Films with (010) faces, with calculated mean nearest-neighbour distance and electron affinity

Listed here are 10 films with (010) faces together with their mean nearest-neighbour distance and electron affinity. The values were computed with r2SCAN in VASP 6.6.1.

\begin{tabular}{lrrrr}
\hline
crystal & crystal structure & film & mean nearest-neighbour distance (Å) & electron affinity (eV) \\
\hline
SnPb4S5(010) & Immm & 5.8 Å & 2.63 & 2.646 \\
Na3In2CoO6(010) & C2/m & 14.1 Å & 2.09 & 2.897 \\
Ca2PbO4(010) & Pbam & 4.9 Å & 2.18 & 2.926 \\
Al4As3P(010) & Cm & 7.9 Å & 2.38 & 3.730 \\
PbSnS2(010) & Amm2 & 10.2 Å & 2.58 & 3.795 \\
TaNbAsP(010) & Pc & 14.5 Å & 2.52 & 3.945 \\
Cu2SiSeS2(010) & Imm2 & 5.5 Å & 2.17 & 4.042 \\
Al2GaAs3(010) & Imm2 & 12.2 Å & 2.44 & 4.066 \\
GaIn3Sb2As2(010) & Cm & 11.0 Å & 2.60 & 4.132 \\
In4AsP3(010) & Cm & 6.3 Å & 2.54 & 4.133 \\
\hline
\end{tabular}

Of all entries, SnPb4S5(010) has the largest mean nearest-neighbour distance (2.63 Å) and Na3In2CoO6(010) the smallest (2.09 Å). No clear connection between the mean nearest-neighbour distance and the electron affinity is apparent in these data. With a mean nearest-neighbour distance of 2.18 Å, Ca2PbO4(010) is close to Cu2SiSeS2(010) (2.17 Å). The electron affinity of the two is nonetheless quite different, 2.926 eV for Ca2PbO4(010) and 4.042 eV for Cu2SiSeS2(010).